For 7 crystals that contain platinum, the effective electron mass and refractive index were calculated with PBEsol using the unnamed plane-wave code, and the results are given below. Unlike the other columns, the mean atomic mass comes directly from the formula, not from the calculations.

\begin{tabular}{lrrrr}
\hline
crystal & structure & electron mass (mₑ) & mean atomic mass (u) & long-wavelength refractive index \\
\hline
Cs2PtI4 & P4/mmm & 0.641 & 138.4 & 1.848 \\
Cs2PtI3Cl & Amm2 & 0.659 & 125.3 & 1.827 \\
Cs2PtCl6 & Fm-3m & 0.834 & 74.8 & 1.799 \\
Cs2PtCl5F & I4mm & 0.982 & 73.0 & 1.748 \\
Cs2PtH3F3 & Fmm2 & 1.597 & 57.9 & 1.622 \\
Cs2PtClF5 & I4mm & 1.789 & 65.7 & 1.584 \\
Cs2PtF6 & Fm-3m & 2.572 & 63.9 & 1.525 \\
\hline
\end{tabular}

There is no exception: refractive index and effective electron mass put the crystals in opposite order. The refractive index ranges from 1.525 for Cs2PtF6 to 1.848 for Cs2PtI4. A mean refractive index of 1.620 holds for the 4 crystals that contain fluorine, and a mean of 1.825 for all others.